### Crystals of space group P4/mmm: mean nearest-neighbour distance, elastic constant C11 and shear modulus

For 12 crystals of space group P4/mmm, I computed the mean nearest-neighbour distance, elastic constant C11 and shear modulus with UPET at the PET-MAD-S 1.6 level, and the results are collected in the following table.

```json
[
  {"crystal": "K5ICl4", "mean nearest-neighbour distance (Å)": 3.21, "C11 (GPa)": 24.62, "shear modulus (GPa)": 8.1},
  {"crystal": "NaAgCl2", "mean nearest-neighbour distance (Å)": 2.79, "C11 (GPa)": 54.26, "shear modulus (GPa)": 13.1},
  {"crystal": "La2MgCdAg4", "mean nearest-neighbour distance (Å)": 3.12, "C11 (GPa)": 63.44, "shear modulus (GPa)": 3.7},
  {"crystal": "Cs2AuAsCl6", "mean nearest-neighbour distance (Å)": 2.74, "C11 (GPa)": 67.12, "shear modulus (GPa)": 12.8},
  {"crystal": "AlTlAs2", "mean nearest-neighbour distance (Å)": 2.78, "C11 (GPa)": 86.34, "shear modulus (GPa)": 9.6},
  {"crystal": "LuIn2Si", "mean nearest-neighbour distance (Å)": 3.00, "C11 (GPa)": 116.21, "shear modulus (GPa)": 30.7},
  {"crystal": "Al2SbAs", "mean nearest-neighbour distance (Å)": 2.76, "C11 (GPa)": 118.72, "shear modulus (GPa)": 34.2},
  {"crystal": "CaPb3Se2S2", "mean nearest-neighbour distance (Å)": 3.01, "C11 (GPa)": 126.17, "shear modulus (GPa)": 28.6},
  {"crystal": "TiVZn6", "mean nearest-neighbour distance (Å)": 2.68, "C11 (GPa)": 151.52, "shear modulus (GPa)": 55.9},
  {"crystal": "VZn6Mo", "mean nearest-neighbour distance (Å)": 2.67, "C11 (GPa)": 203.60, "shear modulus (GPa)": 77.0},
  {"crystal": "Ta2NbRu3", "mean nearest-neighbour distance (Å)": 2.70, "C11 (GPa)": 298.62, "shear modulus (GPa)": 48.5},
  {"crystal": "YSc2N3", "mean nearest-neighbour distance (Å)": 2.25, "C11 (GPa)": 354.86, "shear modulus (GPa)": 142.8}
]
```

YSc2N3 has the highest shear modulus in the table, at 142.8 GPa, while La2MgCdAg4 has the lowest, at 3.7 GPa. The table shows a general trend of higher elastic constants C11 in crystals with higher shear moduli. NaAgCl2 does not fit this tendency: its shear modulus is higher than that of AlTlAs2 (13.1 GPa against 9.6 GPa), yet its elastic constant C11 is lower (54.26 GPa against 86.34 GPa). Averaged over the 3 crystals that contain chlorine, the shear modulus is 11.3 GPa. For the rest of the table, the mean is 47.9 GPa. These calculations say nothing about whether every crystal listed can be made, and some exist only on paper.